Below are 9 crystals that contain potassium with their volume per atom and density. The values come from calculations with PET-MAD-S 1.6, run in UPET 0.3.1. The mean atomic mass comes from the chemical formula, not from the calculations.

| crystal | structure | volume per atom (Å³) | density (g/cm³) | mean atomic mass (u) |
|---|---|---|---|---|
| KBaF3 | cubic perovskite | 20.194 | 3.8 | 46.68 |
| KBr2Cl | P4/mmm | 39.682 | 2.5 | 58.59 |
| KAu2 | P6/mmm | 28.505 | 8.4 | 144.35 |
| KBa | CsCl type | 67.730 | 2.2 | 88.21 |
| Cs2K2Ag2BiSb | Pm | 39.405 | 4.7 | 111.31 |
| KMgBi | P4/nmm | 33.474 | 4.5 | 90.79 |
| K2TiF6 | P-3m1 | 14.355 | 3.1 | 26.67 |
| KSrZrNbO6 | P4/nmm | 13.581 | 5.0 | 40.68 |
| K3BrO | Pm-3m | 27.992 | 2.5 | 42.64 |

KBa has the largest volume per atom in the table, 67.730 Å³. KSrZrNbO6 has the smallest volume per atom, 13.581 Å³. A larger volume per atom goes with a higher mean atomic mass in most cases here.

One exception is KBr2Cl against KAu2. KBr2Cl has the larger volume per atom (39.682 Å³ against 28.505 Å³), but its mean atomic mass is lower: 58.59 u against 144.35 u. Compare KBr2Cl and Cs2K2Ag2BiSb. Their volume per atom is almost equal (39.682 Å³ and 39.405 Å³), but their mean atomic mass is not (58.59 u and 111.31 u).